Results for crystals of two elements: band gaps

Calculations with HSE06 in VASP give the band gaps of 12 crystals of two elements. The table collects the results. Before these calculations, all structures were relaxed with PBEsol. The column for mean atomic mass is taken from the formula alone, not from the calculations.

\begin{tabular}{lrrr}
\hline
crystal & structure & band gap (eV) & mean atomic mass (u) \\
\hline
BaF2 & Pnma & 9.19 & 58.44 \\
ZrO2 & rutile & 5.29 & 41.07 \\
Gd2O3 & P-4m2 & 2.71 & 72.50 \\
CO2 & rutile & 1.88 & 14.67 \\
Si3Ge4 & R3m & 1.03 & 53.54 \\
SiSn & P6\_3/mmc & 0.85 & 73.40 \\
Li3Bi & P6\_3/mmc & 0.82 & 57.45 \\
TeSe5 & P1 & 0.81 & 87.08 \\
TiSe & NiAs type & 0.00 & 63.42 \\
ScP & P6\_3/mmc & 0.00 & 37.97 \\
Cu3Mo2 & P4/nmm & 0.00 & 76.51 \\
NiCl3 & R-3c & 0.00 & 41.26 \\
\hline
\end{tabular}

Compare Li3Bi and TeSe5. Their band gap is nearly the same, 0.82 eV and 0.81 eV. Their mean atomic mass, however, differs clearly: 57.45 u and 87.08 u. In this table, the band gap and the mean atomic mass show no clear relation.